In VASP 6.6.1, we ran r2SCAN+rVV10 calculations on 6 crystals of space group I4/mmm that contain oxygen. The table holds the resulting net spin moment per atom and density of states near the Fermi level. For the structure relaxation, r2SCAN was used, which is not the method behind the values shown here. The column with the mean atomic mass was not calculated in the simulations but taken from the formula of each crystal.

| crystal | mean atomic mass (u) | net moment per atom (μB) | DOS within 0.2 eV of the Fermi level (states/eV per atom) |
|---|---|---|---|
| Sr2CrO4 | 41.6 | 0.29 | 0.4 |
| Sr2VO4 | 41.5 | 0.14 | 0.3 |
| Ga2NiO4 | 37.4 | 0.24 | 0.1 |
| In2NiO4 | 50.3 | 0.24 | 0.1 |
| Sc2NiO4 | 30.4 | 0.27 | 0.1 |
| Y2NiO4 | 42.9 | 0.28 | 0.1 |

The net spin moment per atom and the density of states near the Fermi level vary here without any evident relation to each other. The net spin moment per atom ranges from 0.14 μB for Sr2VO4 to 0.29 μB for Sr2CrO4.